Table of effective hole mass and elastic constant C33: crystals that contain nitrogen

The table lists the effective hole mass and elastic constant C33 of 10 crystals that contain nitrogen, calculated with r2SCAN+D3(BJ) in the unnamed plane-wave code.

| crystal | hole mass (mₑ) | C33 (GPa) |
|---|---|---|
| CuH12C4Br2N20 (P4nc) | 1.142 | 23.6 |
| YSc2GaN4 (I4/mmm) | 0.428 | 406.0 |
| YSc2AlN4 (I4/mmm) | 0.394 | 457.2 |
| ScGaN2 (P3m1) | 2.561 | 208.2 |
| Ca6GaN5 (P6_3/mcm) | 2.352 | 169.0 |
| Sc3In2N5 (I4/mmm) | 0.494 | 351.0 |
| YScGaN3 (P3m1) | 0.675 | 403.7 |
| Sr6GaN5 (P6_3/mcm) | 2.047 | 136.2 |
| ScInN2 (R-3m) | 0.423 | 385.8 |
| AlN (wurtzite) | 0.684 | 386.8 |

Broadly, elastic constant C33 and effective hole mass run opposite, so a higher elastic constant C33 usually means a smaller effective hole mass. ScGaN2 goes against this: its elastic constant C33 is higher than that of CuH12C4Br2N20 (208.2 GPa against 23.6 GPa), yet its effective hole mass is larger (2.561 mₑ against 1.142 mₑ).

A further exception concerns YScGaN3 and ScInN2. Although the elastic constant C33 of YScGaN3 is higher (403.7 GPa against 385.8 GPa), its effective hole mass is larger (0.675 mₑ against 0.423 mₑ). The elastic constant C33 ranges from 23.6 GPa for CuH12C4Br2N20 to 457.2 GPa for YSc2AlN4. The 6 crystals that contain scandium have a mean elastic constant C33 of 368.6 GPa, the others one of 178.9 GPa.